# Calculated Young's modulus, transverse speed of sound, volume per atom and longitudinal speed of sound for crystals that contain sulfur

Below are the Young's modulus, transverse speed of sound, volume per atom and longitudinal speed of sound of 10 crystals that contain sulfur. None of these values is measured: each was calculated with SevenNet-0, using SevenNet 0.13.0.

| crystal | Young's modulus (GPa) | transverse speed of sound (km/s) | volume per atom (Å³) | longitudinal speed of sound (km/s) |
|---|---|---|---|---|
| Co4Se7S (R3) | 113.26 | 2.5 | 16.4 | 4.91 |
| Li2Ga2S3O (Pc) | 54.17 | 2.6 | 17.9 | 4.70 |
| Th4Se3SO4 (I4mm) | 119.85 | 2.2 | 19.0 | 4.34 |
| Mg3Zn2CdS6 (Pm) | 60.82 | 2.7 | 22.6 | 5.33 |
| Li2SeC2SN2 (P1) | 9.55 | 1.5 | 22.8 | 3.14 |
| Li2Ga2Se3S (C2) | 41.33 | 2.1 | 23.3 | 3.81 |
| AlGa3Cd2S8 (C2) | 48.42 | 2.3 | 23.6 | 4.09 |
| Zr4Se3S5 (Cm) | 42.22 | 2.0 | 25.0 | 3.51 |
| ThRbCuS3 (Cmcm) | 31.43 | 1.6 | 26.7 | 2.99 |
| Hg4Se3S (P-43m) | 22.61 | 1.0 | 29.9 | 2.69 |

If the crystals are compared in pairs, the one with the higher transverse speed of sound usually also has the higher longitudinal speed of sound. Li2Ga2S3O and Co4Se7S go against this tendency. The transverse speed of sound is higher for Li2Ga2S3O (2.6 km/s) than for Co4Se7S (2.5 km/s), whereas the longitudinal speed of sound of Li2Ga2S3O, 4.70 km/s, is lower than that of Co4Se7S, 4.91 km/s. The longitudinal speed of sound ranges from 2.69 km/s for Hg4Se3S to 5.33 km/s for Mg3Zn2CdS6.